## Distance to the site's neighbours and change in volume per atom computed for point defects in crystals that contain sulfur

Below are the distance to the site's neighbours and change in volume per atom of 12 point defects in crystals that contain sulfur. The calculations used PBEsol as implemented in Quantum ESPRESSO 7.5.

```
crystal    crystal structure                      defect  mean distance to neighbours (Å)  change in volume (%)
ScBiSO2                P-6m2   N-doped, cell of 30 atoms                             2.79                 0.585
Sc2SnS4               P4/mmm                     12.5% N                             2.39                -7.279
Pb4Se3S               P4/mmm                    6.25% Au                             2.93                -1.482
NbCu3S4                P-43m                       25% P                             2.32                 0.111
CdS                 wurtzite  Cl-doped, cell of 36 atoms                             2.76                 1.706
Zn2TeS                   R3m                    12.5% Ga                             2.58                 2.118
Pb5Se2S3                R-3m                      20% Ag                             2.72                -7.776
Cd4Te2SeS                R3m  Ag-doped, cell of 32 atoms                             2.63                -0.858
MgZn2S3                  R3m  Ga-doped, cell of 24 atoms                             2.44                 1.989
Cu2AuAsS4              P-42m  Ge-doped, cell of 32 atoms                             2.28                -0.887
LiScTaS4                P2/m                      25% Cl                             2.90                 8.568
Cu2S                I4_1/amd  As-doped, cell of 24 atoms                             2.34                 1.860
```

The distance to the site's neighbours is largest for Pb4Se3S with 6.25% Au, at 2.93 Å, and smallest for Ge-doped Cu2AuAsS4, at 2.28 Å. In this table the change in volume per atom and the distance to the site's neighbours show no clear relation.